# Computed volume per atom and elastic constant C44 for crystals that contain nickel

The following table gives volume per atom and elastic constant C44 for 6 crystals that contain nickel. The values were obtained with r2SCAN, as implemented in GPAW.

```
crystal     structure  volume per atom (Å³)  C44 (GPa)
TiNiGe   half-Heusler                 14.78      104.0
ScNiP    half-Heusler                 15.08       79.2
LiNi2Sn       Heusler                 13.15       80.1
ScNiBi   half-Heusler                 19.96       57.8
LiNi2Ge       Heusler                 11.15      110.5
NiO         rock salt                  9.23       80.3
```

Of the crystals listed, ScNiBi has the largest volume per atom (19.96 Å³) and NiO the smallest (9.23 Å³). As a tendency, the volume per atom is smaller for the crystals with a higher elastic constant C44. TiNiGe does not follow this tendency: its elastic constant C44 is higher than that of LiNi2Sn (104.0 GPa compared with 80.1 GPa), yet its volume per atom is larger (14.78 Å³ compared with 13.15 Å³). The mean volume per atom is 16.61 Å³ for the 3 crystals that have the half-Heusler structure and 11.18 Å³ for all others.